### Point defects in crystals that contain tin, distance to the site's neighbours and change in volume per atom

The 10 point defects in crystals that contain tin in the table are listed with their distance to the site's neighbours and change in volume per atom. These were obtained from calculations with PET-MAD-S 1.6 in UPET.

\begin{tabular}{lrrrr}
\hline
crystal & crystal structure & defect & mean distance to neighbours (Å) & change in volume (\%) \\
\hline
Cs2SnCl6 & Fm-3m & 25\% Ba & 3.5451 & -4.3 \\
SiGe5Sn4 & R3m & 6.67\% N & 2.1982 & -3.4 \\
AuSn & NiAs type & 6.25\% Si & 2.6880 & -1.5 \\
YSn3 & Cu3Au type & 25\% Hf & 3.2012 & -1.4 \\
Sn2Pb4Te5Se & P3m1 & Ge-doped, cell of 36 atoms & 3.1608 & -0.5 \\
SnPb5Se2S4 & Cm & Bi-doped, cell of 36 atoms & 2.9097 & 0.1 \\
Si2GeSn & P3m1 & 12.5\% Bi & 2.6855 & 0.9 \\
Si3Ge4Sn & Amm2 & 6.25\% Sb, +2.4\% biaxial strain in the (001) plane & 2.6673 & 1.1 \\
Li4Mg2SiSn & Cmm2 & Bi-doped, cell of 32 atoms & 3.1279 & 1.3 \\
CuAg2Sn & P2\_1/m & 6.25\% Pb, −1.2\% biaxial strain in the (001) plane & 3.0913 & 3.3 \\
\hline
\end{tabular}

No clear connection between the change in volume per atom and the distance to the site's neighbours can be seen here. In the table, CuAg2Sn with 6.25% Pb has the largest change in volume per atom, at 3.3 %, and Cs2SnCl6 with 25% Ba has the smallest change in volume per atom, at −4.3 %.